## Computed minimum direct gap and ionisation energy for a set of films that contain magnesium

The following values of minimum direct gap and ionisation energy for 10 films that contain magnesium are calculated, not measured. The calculations used HSE06 as implemented in VASP 6.6.1.

| crystal | crystal structure | film | minimum direct gap (eV) | ionisation energy (eV) |
|---|---|---|---|---|
| Sr2MgSb2(100) | Cmc2_1 | 7.1 Å | 0.744 | 4.005 |
| MgAg2GeTe4(100) | I-42m | 15.8 Å | 0.795 | 6.050 |
| Ba2MgAs2(100) | Cmc2_1 | 9.1 Å | 1.043 | 3.518 |
| MgSn2Pb2Se5(100) | Imm2 | 8.3 Å | 1.573 | 4.745 |
| MgSnPbSe3(11-20) | P3m1 | 8.3 Å | 2.180 | 5.172 |
| MgZnTe2(110) | I-42d | 20.0 Å | 2.838 | 6.011 |
| Mg2CdSe3(010) | Cc | 6.3 Å | 3.221 | 6.533 |
| MgS(11-20) | wurtzite | 6.0 Å | 4.284 | 6.860 |
| Mg2V2O7(110) | C2/m | 15.1 Å | 4.497 | 8.559 |
| BaMgF4(010) | Cmc2_1 | 21.9 Å | 8.594 | 9.439 |

The largest minimum direct gap here belongs to BaMgF4(010) (8.594 eV), and the smallest to Sr2MgSb2(100) (0.744 eV). As a rule, though not always, a higher ionisation energy comes with a larger minimum direct gap. MgAg2GeTe4(100) and MgSn2Pb2Se5(100) run against this trend. The ionisation energy of MgAg2GeTe4(100) is higher (6.050 eV versus 4.745 eV), while its minimum direct gap is smaller (0.795 eV versus 1.573 eV).